**Band gap and electron affinity, computed for films that contain boron**

The table lists band gap and electron affinity for 12 films that contain boron. All values were calculated at the HSE06@PBE level with GPAW. Crystal structures were relaxed with PBEsol before these calculations.

<table>
<tr><th>crystal</th><th>crystal structure</th><th>film</th><th>band gap (eV)</th><th>electron affinity (eV)</th></tr>
<tr><td>Sr2MgB2S6(100)</td><td>C2/m</td><td>9.7 Å</td><td>2.71</td><td>2.40</td></tr>
<tr><td>Ca3BN3(110)</td><td>P4/mmm</td><td>7.5 Å</td><td>1.81</td><td>1.78</td></tr>
<tr><td>AlB2N3(100)</td><td>I-4m2</td><td>8.1 Å</td><td>2.79</td><td>3.59</td></tr>
<tr><td>InBAsP(100)</td><td>Pmn2_1</td><td>3.7 Å</td><td>1.97</td><td>3.84</td></tr>
<tr><td>AlB3PN3(010)</td><td>Cm</td><td>7.0 Å</td><td>2.13</td><td>3.70</td></tr>
<tr><td>BP(110)</td><td>zinc blende</td><td>6.4 Å</td><td>1.46</td><td>4.76</td></tr>
<tr><td>AlBPN(11-20)</td><td>R3m</td><td>7.9 Å</td><td>1.76</td><td>3.86</td></tr>
<tr><td>Al2In2BAs5(010)</td><td>Cm</td><td>6.0 Å</td><td>0.82</td><td>4.61</td></tr>
<tr><td>B10As2P3N5(11-20)</td><td>–</td><td>7 Å, As at the surface</td><td>1.12</td><td>4.11</td></tr>
<tr><td>Al2B3N5(100)</td><td>C2</td><td>6.3 Å</td><td>4.70</td><td>1.92</td></tr>
<tr><td>BN(10-10)</td><td>wurtzite</td><td>8.8 Å</td><td>5.22</td><td>1.99</td></tr>
<tr><td>AlBN2(010)</td><td>Cm</td><td>8.2 Å</td><td>3.23</td><td>2.37</td></tr>
</table>

The largest electron affinity in the table is that of BP(110) (4.76 eV), the smallest that of Ca3BN3(110) (1.78 eV). Crystals with a larger electron affinity tend to have a smaller band gap. The tendency does not hold for AlB2N3(100) compared with Ca3BN3(110). Although AlB2N3(100) has the larger electron affinity (3.59 eV, against 1.78 eV for Ca3BN3(110)), its band gap of 2.79 eV is larger than the 1.81 eV of Ca3BN3(110). Crystals that contain phosphorus (5 entries) have a mean electron affinity of 4.05 eV, the others one of 2.67 eV.